The table lists the minimum direct gaps of 9 crystals that contain caesium, calculated with LDA in CP2K 2026.2. Geometries come from an earlier relaxation with PBE. Unlike the other columns, the mean atomic mass follows directly from the formula.

```
crystal	structure	minimum direct gap (eV)	mean atomic mass (u)
CsTlICl	P4mm	2.6	124.91
Cs2HgO2	I4/mmm	2.0	99.68
Cs3ICl2	P-6m2	3.3	99.42
Cs6IClO2	P-6m2	1.2	99.18
Cs2Rb2Se3S3	Cm	0.9	76.98
Cs3RbF4	Cmmm	4.9	70.02
Cs2SnCl6	Fm-3m	2.4	66.36
CsMgCl3	P6_3/mmc	4.6	52.71
CsYTi2O6	P4/mmm	1.6	41.35
```

Cs2Rb2Se3S3 sits at the bottom in minimum direct gap with 0.9 eV. Cs3RbF4 sits at the top with 4.9 eV. The mean atomic mass and the minimum direct gap show no consistent connection here. Mean minimum direct gap: 1.6 eV for the 3 crystals that contain oxygen, 3.1 eV for the rest. Similar mean atomic mass, different minimum direct gap: Cs3ICl2 with 99.42 u and 3.3 eV, Cs6IClO2 with 99.18 u and 1.2 eV.